# Calculation record: densities of states at the Fermi level of crystals that contain carbon

The following table holds the densities of states at the Fermi level of 9 crystals that contain carbon. The values come from calculations in SIESTA with PBEsol. The mean atomic mass follows from the chemical formula and is not a result of the calculations.

```
crystal,mean atomic mass (u),DOS at the Fermi level (states/eV per atom)
YB5C (P4mm),22.14,0.259
ZrNbCN (P4/mmm),52.54,0.350
Ge7C (P-43m),65.05,0.103
Zr2CN (P4/mmm),52.12,0.242
Fe3NiC (Pm-3m),47.65,0.906
Si3C (P-4m2),24.07,0.138
CrMoCN (P3m1),43.49,0.730
VWC2 (P-6m2),64.70,0.525
LaB5C (P4mm),29.28,0.209
```

Fe3NiC shows the highest density of states at the Fermi level in the table, 0.906 states/eV per atom. The lowest density of states at the Fermi level, 0.103 states/eV per atom, belongs to Ge7C. In this set, the mean atomic mass does not follow the density of states at the Fermi level in any clear way.